# Screening of crystals of space group I-4 that contain selenium: formation energy, minimum optical phonon frequency, shear modulus and lattice parameter a

This table reports calculated formation energy, minimum optical phonon frequency, shear modulus and lattice parameter a for 8 crystals of space group I-4 that contain selenium. All values come from PBE calculations performed in the unnamed code.

| crystal | formation energy (eV/atom) | min. optical phonon at Γ (cm⁻¹) | shear modulus (GPa) | a (Å) |
|---|---|---|---|---|
| AlGaAg2Se4 | -0.536 | 27.6 | 18 | 6.04 |
| GaAuGeSe4 | -0.319 | 32.0 | 19 | 5.77 |
| ZnHgSiSe4 | -0.444 | 44.0 | 17 | 6.00 |
| Li2CdSiSe4 | -0.835 | 56.8 | 15 | 5.96 |
| Ga2CdSe4 | -0.627 | 62.5 | 19 | 5.87 |
| ZnIn2Se4 | -0.600 | 65.3 | 17 | 5.81 |
| AlCuSiSe4 | -0.537 | 72.7 | 26 | 5.52 |
| ZnAl2Se4 | -0.835 | 80.4 | 24 | 5.63 |

The minimum optical phonon frequency ranges from 27.6 cm⁻¹ for AlGaAg2Se4 to 80.4 cm⁻¹ for ZnAl2Se4. An inverse relation between minimum optical phonon frequency and lattice parameter a is apparent. Crystals whose minimum optical phonon frequency is higher generally have a smaller lattice parameter a, though not in every case. Li2CdSiSe4 and GaAuGeSe4 go against this tendency. Li2CdSiSe4 has the higher minimum optical phonon frequency of the two (56.8 cm⁻¹ against 32.0 cm⁻¹). Yet its lattice parameter a is larger: 5.96 Å against 5.77 Å.